For 7 crystals that contain manganese, the volume per atom, formation energy and maximum atomic spin moment were calculated with PBE+U, using VASP 6.6.1, and the results are collected in the following table.

\begin{tabular}{lrrrr}
\hline
crystal & structure & volume per atom (Å³) & formation energy (eV/atom) & max. spin moment of an atom (μB) \\
\hline
Ba2V2MnO9 & P2\_1 & 15.5 & -2.684 & 3.09 \\
NaMnTl2F6 & I4/mmm & 16.1 & -2.579 & 3.82 \\
MnCr2O5 & Cmcm & 11.3 & -2.105 & 3.54 \\
Li3Mn6O13 & C2/m & 11.2 & -1.813 & 3.43 \\
MnZn2Cr2O8 & P2\_1/c & 14.2 & -1.797 & 4.56 \\
Mn2FeAg3O6 & P-3m1 & 13.0 & -1.342 & 4.31 \\
Gd3MnB7 & Cmcm & 11.8 & -0.513 & 6.98 \\
\hline
\end{tabular}

The formation energy is highest for Gd3MnB7, at -0.513 eV/atom, and lowest for Ba2V2MnO9, at -2.684 eV/atom. A tendency can be seen in the table: a higher formation energy mostly comes with a larger maximum atomic spin moment. Compare Li3Mn6O13 with NaMnTl2F6. The formation energy is higher for Li3Mn6O13 (-1.813 eV/atom, against -2.579 eV/atom), while the maximum atomic spin moment of Li3Mn6O13 is smaller (3.43 μB, against 3.82 μB).